The following table gathers calculated density and volume per atom for 9 crystals that contain nitrogen. The calculations were performed in VASP 6.6.1 at the PBE level. The mean atomic mass depends only on the formula and is therefore not a calculated quantity.

| crystal | structure | density (g/cm³) | volume per atom (Å³) | mean atomic mass (u) |
|---|---|---|---|---|
| GaAlN2 | P3m1 | 4.6 | 11.20 | 31.2 |
| Ti2CN | Pmmm | 5.1 | 9.88 | 30.4 |
| BaZnNF | P4/nmm | 5.9 | 16.46 | 58.9 |
| AlGaIn3N5 | R3m | 6.0 | 14.10 | 51.1 |
| TiMoCN | P3m1 | 6.8 | 10.31 | 42.5 |
| TiMo2CN2 | P-6m2 | 7.7 | 10.10 | 46.6 |
| HfNb3C2N2 | P-6m2 | 9.4 | 11.21 | 63.7 |
| ZrHf2C2N | P-3m1 | 10.8 | 12.46 | 81.0 |
| WMo3N2 | Cm | 11.3 | 12.19 | 83.3 |

- The mean atomic mass and the density broadly rise together: where the one is higher, the other is usually higher as well.
- Compare BaZnNF with TiMoCN: the mean atomic mass is higher for BaZnNF (58.9 u, against 42.5 u), whereas the density is lower (5.9 g/cm³, against 6.8 g/cm³).
- The lower density of BaZnNF comes about despite its heavier atoms, because they take up more space, 16.46 Å³ per atom compared with 10.31 Å³ for TiMoCN.
- At 11.3 g/cm³, the density of WMo3N2 is the highest in the table, whereas that of GaAlN2, at 4.6 g/cm³, is the lowest.